# Crystals that contain bromine: Poisson's ratio and minimum optical phonon frequency

The table lists the Poisson's ratio and minimum optical phonon frequency of 8 crystals that contain bromine. All values were calculated with PBE+D3(BJ) in VASP.

```
crystal,Poisson's ratio,min. optical phonon at Γ (cm⁻¹)
ZrAsBr (P3m1),0.223,94
MgBr2 (CdI2 type),0.259,93
MgZnBr4 (C2/m),0.278,70
Ga2PBr (R3m),0.283,40
ZnCdBr4 (C2/m),0.291,52
Al2PBr (R3m),0.300,49
In2PBr (R3m),0.322,20
Mg2AsBr (R3m),0.343,47
```

Of all crystals listed, Mg2AsBr has the highest Poisson's ratio (0.343). ZrAsBr has the lowest Poisson's ratio (0.223). Minimum optical phonon frequency and Poisson's ratio tend to move in opposite directions. Where the minimum optical phonon frequency is higher, the Poisson's ratio is usually lower.

Compare Al2PBr with Ga2PBr. The minimum optical phonon frequency is 49 cm⁻¹ for Al2PBr and 40 cm⁻¹ for Ga2PBr. The Poisson's ratio, however, is 0.300 for Al2PBr and 0.283 for Ga2PBr, so that of Al2PBr is higher. For Al2PBr 0.300, Ga2PBr 0.283, In2PBr 0.322, the Poisson's ratio is not monotonic. The only change along the series is one element descending its group.